### Mean nearest-neighbour distance, surface energy and density of states near the Fermi level for a set of films with (010) faces

Calculations with r2SCAN, carried out in the unnamed plane-wave code, provide the mean nearest-neighbour distance, surface energy and density of states near the Fermi level of the 9 films with (010) faces listed in the table below.

| crystal | crystal structure | film | mean nearest-neighbour distance (Å) | surface energy (J/m²) | DOS within 0.2 eV of the Fermi level (states/eV per atom) |
|---|---|---|---|---|---|
| Al5Ni2Cu3(010) | Cm | 4.0 Å | 2.413 | 1.64 | 0.47 |
| NiPdSi2(010) | Pmn2_1 | 10.7 Å | 2.332 | 1.78 | 0.30 |
| TiTaAl4(010) | Amm2 | 3.9 Å | 2.740 | 1.97 | 0.51 |
| CoNiSiGe(010) | Pmc2_1 | 17.3 Å | 2.266 | 2.29 | 0.32 |
| TiW(010) | Cmmm | 9.0 Å | 2.666 | 2.62 | 1.39 |
| NbMo(010) | Cmmm | 6.9 Å | 2.729 | 2.72 | 1.00 |
| NiIrSi2(010) | Pmc2_1 | 11.9 Å | 2.307 | 2.85 | 0.31 |
| TaW(010) | P2/m | 6.8 Å | 2.722 | 3.11 | 0.92 |
| TiW7(010) | Cmmm | 11.2 Å | 2.697 | 3.36 | 0.77 |

In most cases, a higher density of states near the Fermi level is accompanied by a larger mean nearest-neighbour distance. The tendency does not hold for TiW(010) and TiTaAl4(010). The density of states near the Fermi level is 1.39 states/eV per atom for TiW(010) and 0.51 states/eV per atom for TiTaAl4(010), but the mean nearest-neighbour distance of TiW(010), 2.666 Å, is smaller than the 2.740 Å of TiTaAl4(010). Another case of this kind concerns CoNiSiGe(010) and NiPdSi2(010). Of the two, CoNiSiGe(010) has the higher density of states near the Fermi level, 0.32 states/eV per atom as opposed to 0.30 states/eV per atom, whereas its mean nearest-neighbour distance is smaller: 2.266 Å against 2.332 Å for NiPdSi2(010).